## Crystals that contain gallium: estimated Vickers hardness, band gap and bulk modulus

Calculations with r2SCAN+SOC, run in the unnamed plane-wave code, provide the estimated Vickers hardness, band gap and bulk modulus of the 7 crystals that contain gallium listed below.

```json
[
  {"crystal": "Ga7Sb3As4 (R3)", "estimated Vickers hardness (GPa)": 6, "band gap (eV)": 0.46, "bulk modulus (GPa)": 63.14},
  {"crystal": "GaIn3N4 (Pm)", "estimated Vickers hardness (GPa)": 10, "band gap (eV)": 0.34, "bulk modulus (GPa)": 150.50},
  {"crystal": "Ga4SbAsP2 (R3m)", "estimated Vickers hardness (GPa)": 7, "band gap (eV)": 0.00, "bulk modulus (GPa)": 71.31},
  {"crystal": "GaInSbAs (R3m)", "estimated Vickers hardness (GPa)": 5, "band gap (eV)": 0.00, "bulk modulus (GPa)": 54.75},
  {"crystal": "Ga7Sb3P4 (R3)", "estimated Vickers hardness (GPa)": 7, "band gap (eV)": 1.18, "bulk modulus (GPa)": 70.13},
  {"crystal": "Ga3In2Sb5 (C2)", "estimated Vickers hardness (GPa)": 4, "band gap (eV)": 0.00, "bulk modulus (GPa)": 47.84},
  {"crystal": "Ga3In2As5 (C2)", "estimated Vickers hardness (GPa)": 6, "band gap (eV)": 0.44, "bulk modulus (GPa)": 65.73}
]
```

A higher estimated Vickers hardness is usually accompanied by a higher bulk modulus in this table.